# The band gap and ionisation energy of films that contain oxygen

This table gives calculated band gap and ionisation energy for 9 films that contain oxygen. The method is PBE, and the program is CP2K. The structures used here come from an earlier relaxation with PBEsol.

| crystal | crystal structure | film | band gap (eV) | ionisation energy (eV) |
|---|---|---|---|---|
| ZrHfO4(001) | P2_1 | 10.5 Å | 2.37 | 3.8 |
| Mg3Zn5Sn2O10(11-20) | – | 8 Å, Sn at the surface | 1.89 | 5.3 |
| BaCO3(100) | C2/m | 13.5 Å | 3.98 | 5.3 |
| MgZr2O5(001) | Cmcm | 5.2 Å | 3.57 | 5.5 |
| Ag2CO3(001) | P2_1/m | 4.9 Å | 1.50 | 5.8 |
| Al2O3(11-20) | R-3 | 9.6 Å | 3.70 | 7.3 |
| HfTiO4(010) | P2_1/m | 7.7 Å | 3.89 | 7.4 |
| TiO2(100) | rutile | 9.2 Å | 2.36 | 7.7 |
| GeSnO4(110) | I4_1md | 4.6 Å | 2.00 | 8.2 |

Of all entries, BaCO3(100) shows the largest band gap and Ag2CO3(001) the smallest band gap. For these crystals, the band gap and the ionisation energy appear unrelated. For ZrHfO4(001) and TiO2(100), the band gaps almost match at 2.37 eV and 2.36 eV, yet the ionisation energies are clearly apart, 3.8 eV against 7.7 eV.